The table below lists the basal-plane Drude plasma energy and product of resistivity and mean free path of 16 crystals of space group R-3m, all calculated with PBE in VASP 6.6.1.

| crystal | basal-plane Drude plasma energy (eV) | resistivity × mean free path (×10⁻¹⁶ Ω m²) |
|---|---|---|
| Ni3O2 | 2.9 | 14.96 |
| Ti5Co | 3.1 | 11.62 |
| HfTiC2 | 3.5 | 25.29 |
| HfNbGe2 | 4.0 | 15.18 |
| ZrTaGe2 | 4.1 | 15.09 |
| Ti2N | 4.1 | 8.86 |
| ZrVC2 | 4.1 | 11.25 |
| LiTiS2 | 4.3 | 14.09 |
| NiCu | 5.9 | 6.54 |
| Al2PN | 6.1 | 13.42 |
| TiTaB2 | 6.2 | 9.00 |
| Co3Rh | 6.7 | 5.74 |
| Al2SbP | 6.8 | 11.21 |
| Hf2CN | 6.9 | 10.45 |
| Al4Ni | 7.6 | 8.17 |
| TaNbP2 | 7.7 | 6.01 |

On the whole, product of resistivity and mean free path goes down as basal-plane Drude plasma energy goes up: where the basal-plane Drude plasma energy is higher, the product of resistivity and mean free path tends to be smaller. This does not hold for ZrTaGe2 and Ti5Co, though: the basal-plane Drude plasma energy of ZrTaGe2 is higher (4.1 eV compared with 3.1 eV), yet its product of resistivity and mean free path is larger than that of Ti5Co (15.09 ×10⁻¹⁶ Ω m² compared with 11.62 ×10⁻¹⁶ Ω m²). HfTiC2 has the largest product of resistivity and mean free path in the table at 25.29 ×10⁻¹⁶ Ω m², and Co3Rh the smallest at 5.74 ×10⁻¹⁶ Ω m².